**Calculated substitution energy and density of states near the Fermi level of point defects in crystals that contain germanium**

The following table presents calculated values of the substitution energy and density of states near the Fermi level for 13 point defects in crystals that contain germanium. The calculations were performed in VASP 6.6.1 with PBE.

| crystal | crystal structure | defect | substitution energy (eV) | DOS within 0.4 eV of the Fermi level (states/eV per atom) |
|---|---|---|---|---|
| Si4GeSnC4 | P3m1 | B-doped, cell of 30 atoms | -0.210 | 0.08 |
| Ge5Sn3 | R3 | Al-doped, cell of 32 atoms | -0.001 | 0.36 |
| GeSn | P3m1 | Sb-doped, cell of 24 atoms | 0.077 | 0.19 |
| TiSiGe | F222 | Ga-doped, cell of 36 atoms | 0.146 | 0.40 |
| SiGe2Pb | R3m | Sb-doped, cell of 28 atoms | 0.257 | 0.21 |
| Si4GeC3 | P-43m | Al-doped, cell of 32 atoms | 0.303 | 0.19 |
| Ge3Sn | P3m1 | Al-doped, cell of 36 atoms | 0.305 | 0.14 |
| Si3Ge4Sn2C | Imm2 | In-doped, cell of 30 atoms | 0.519 | 0.18 |
| LaAl2Ge2 | P-3m1 | Lu-doped, cell of 30 atoms | 0.816 | 0.36 |
| Pt4SiGe | Cmmm | In-doped, cell of 24 atoms | 0.834 | 0.30 |
| Ge | Ia-3 | B-doped, cell of 32 atoms | 0.951 | 0.19 |
| GeSn2C | P3m1 | Bi-doped, cell of 36 atoms | 1.113 | 0.28 |
| CaBe2Ge2 | P4/nmm | Hf-doped, cell of 40 atoms | 1.495 | 0.19 |

For the crystals considered here, the substitution energy and the density of states near the Fermi level vary largely independently of each other. Among these crystals, the substitution energy is highest for Hf-doped CaBe2Ge2 (1.495 eV) and lowest for B-doped Si4GeSnC4 (-0.210 eV). Only neutral defects are treated, with energies defined relative to the pure elements as the source and sink of atoms.